**Calculated mean nearest-neighbour distance and density of crystals that contain gallium**

We calculated the mean nearest-neighbour distance and density of 7 crystals that contain gallium with PET-MAD-S 1.6, using UPET, and collected the results in the table below.

```json
[
  {"crystal": "ScGaAs2", "structure": "P3m1", "mean nearest-neighbour distance (Å)": 2.504, "density (g/cm³)": 4.27},
  {"crystal": "AlGaIn4P6", "structure": "Cm", "mean nearest-neighbour distance (Å)": 2.468, "density (g/cm³)": 4.31},
  {"crystal": "AlGa5As6", "structure": "Cm", "mean nearest-neighbour distance (Å)": 2.455, "density (g/cm³)": 5.00},
  {"crystal": "Ga3In2As3N2", "structure": "Imm2", "mean nearest-neighbour distance (Å)": 2.288, "density (g/cm³)": 5.89},
  {"crystal": "Y4GaN5", "structure": "R3m", "mean nearest-neighbour distance (Å)": 2.172, "density (g/cm³)": 4.86},
  {"crystal": "AlGa3As2N2", "structure": "Cm", "mean nearest-neighbour distance (Å)": 2.083, "density (g/cm³)": 5.24},
  {"crystal": "GaInO3", "structure": "R-3", "mean nearest-neighbour distance (Å)": 1.984, "density (g/cm³)": 6.94}
]
```

As a rule, a higher density comes with a smaller mean nearest-neighbour distance here, with some exceptions. The tendency does not hold for AlGa5As6 and Y4GaN5. With 5.00 g/cm³, AlGa5As6 has a higher density than Y4GaN5 (4.86 g/cm³), while its mean nearest-neighbour distance, 2.455 Å, is larger than that of Y4GaN5 (2.172 Å). The range of mean nearest-neighbour distance runs from 1.984 Å for GaInO3 up to 2.504 Å for ScGaAs2. These calculations do not show whether all of these crystals can be made. Some of them exist only on paper.